Calculated surface energy and band gap of films that contain selenium

This table collects calculated surface energy and band gap for 10 films that contain selenium, obtained with PBEsol in GPAW 26.7.0.

```
crystal           crystal structure    film  surface energy (J/m²)  band gap (eV)
CsGaSe3(010)                 P2_1/c  19.2 Å                   0.11          1.754
Bi3SbTe3Se3(010)                 Cm   4.2 Å                   0.29          1.330
CdSe(10-10)                wurtzite  11.2 Å                   0.31          1.123
OsSbSe(001)                  P2_1/c   8.8 Å                   1.32          0.000
SnPb2TeSe2(010)                Immm  19.6 Å                   0.41          0.000
Cs2NbCuSe4(100)                Fddd   4.3 Å                   0.87          0.000
PtTeSe(11-20)                  P3m1   7.8 Å                   1.00          0.000
PdSeS(100)                   Pca2_1   5.7 Å                   0.80          0.000
Sn2TeSe(100)                   C2/m  21.3 Å                   0.37          0.000
Rb2Pd3Se4(010)                 Fddd  11.1 Å                   0.77          0.000
```

A larger band gap mostly goes with a lower surface energy in this table. The values of surface energy span from 1.32 J/m² for OsSbSe(001) down to 0.11 J/m² for CsGaSe3(010).